Below are the effective electron mass and volume per atom of 6 crystals of space group Pmmm. All values were calculated with PBE, using VASP 6.6.1.

```
crystal   electron mass (mₑ)  volume per atom (Å³)
HfGe3O8                 0.24                10.586
CaMgSO                  0.24                18.980
Ti3GeO8                 0.58                10.476
ZrPb3F10                0.47                14.585
Rb3NaH4                 0.49                24.373
CsPbIF2                 0.48                32.353
```

No clear connection between the effective electron mass and the volume per atom can be seen here. Averaged over the 3 crystals that contain oxygen, the volume per atom is 13.347 Å³. Averaged over the others, it is 23.770 Å³. The volume per atom ranges from 10.476 Å³ for Ti3GeO8 to 32.353 Å³ for CsPbIF2.